The mean nearest-neighbour distance and band gap given here for 17 crystals of 5 elements are calculated values (WC, SIESTA 5.4.2). Unlike the other columns, the mean atomic mass was derived from the formula.

```
crystal	structure	mean nearest-neighbour distance (Å)	band gap (eV)	mean atomic mass (u)
Ga2AgAsSeS	C222_1	2.409	0.0	72.2
Al2Ga3InAs2N4	Cm	2.046	0.0	48.7
SrZrHfPbO6	F-43m	2.231	2.9	66.1
Ba2ScGaO4F2	I4/mmm	2.173	3.3	49.1
LiTaNbAgO6	R3	1.987	2.0	48.5
Zr2HfTiS4O4	C2	2.098	0.6	50.1
Al2Ga3InAs4N2	Cm	2.159	0.0	58.8
TaNb3Ge4Bi2Sb2	I4mm	2.778	0.0	117.6
TaNb3Zn2Ge4Sb2	I4mm	2.707	0.0	93.7
AlGa2BAs2N2	P3m1	1.940	0.0	44.4
AlGa2InAs2N2	P3m1	2.163	0.0	57.4
ZrHfTi2Si3Ge	Pm	2.558	0.0	65.3
BaSrTiSnO6	F-43m	2.147	2.9	48.8
TaNb3In2Ge4Sb2	I4mm	2.754	0.0	101.9
ZrHfCo4Si2Ge2	Amm2	2.363	0.0	70.7
Sc4AlGaIn2N8	Cm	2.184	1.0	38.6
Al2Ga3InAs5N	Cm	2.317	0.0	63.9
```

TaNb3Ge4Bi2Sb2 has the largest mean nearest-neighbour distance of all entries, 2.778 Å, while AlGa2BAs2N2 has the smallest mean nearest-neighbour distance, 1.940 Å. A larger mean nearest-neighbour distance is mostly accompanied by a higher mean atomic mass in this table. One deviation concerns Sc4AlGaIn2N8 and Zr2HfTiS4O4: with 2.184 Å against 2.098 Å, Sc4AlGaIn2N8 has the larger mean nearest-neighbour distance, yet its mean atomic mass, 38.6 u, is lower than the 50.1 u of Zr2HfTiS4O4. These results do not show that every listed crystal can be prepared. Some of the structures are hypothetical.